### Calculated electron affinity, minimum direct gap and ionisation energy for films with (11-20) faces

The numbers below are calculated, not measured: electron affinity, minimum direct gap and ionisation energy for 7 films with (11-20) faces, obtained with PBE+D3 in CP2K. The crystal structures were relaxed beforehand with r2SCAN, not with the method used for these values.

```
crystal          crystal structure             film  electron affinity (eV)  minimum direct gap (eV)  ionisation energy (eV)
Al2InSb3(11-20)               P3m1            8.9 Å                     4.0                     1.18                    4.80
AlSb(11-20)               wurtzite            8.7 Å                     3.7                     1.40                    5.04
KHgAs(11-20)              P6_3/mmc            4.5 Å                     1.6                     1.02                    2.66
MgZnO2(11-20)                 R-3m            6.0 Å                     4.0                     0.91                    4.95
ZnHgTeSe(11-20)                R3m            6.5 Å                     4.3                     1.01                    5.27
Si2GeSn(11-20)                 R3m  8.3 Å, H-capped                     3.3                     1.34                    4.62
SrZn2N2(11-20)               P-3m1            7.1 Å                     3.0                     0.35                    3.36
```

Looking down the columns, crystals with a higher ionisation energy usually also show a larger electron affinity. AlSb(11-20) and Al2InSb3(11-20) go against the trend. The ionisation energy is higher for AlSb(11-20) (5.04 eV versus 4.80 eV), but the electron affinity of AlSb(11-20) (3.7 eV) is smaller than that of Al2InSb3(11-20) (4.0 eV). If you sort by electron affinity, ZnHgTeSe(11-20) comes out on top with 4.3 eV and KHgAs(11-20) at the bottom with 1.6 eV.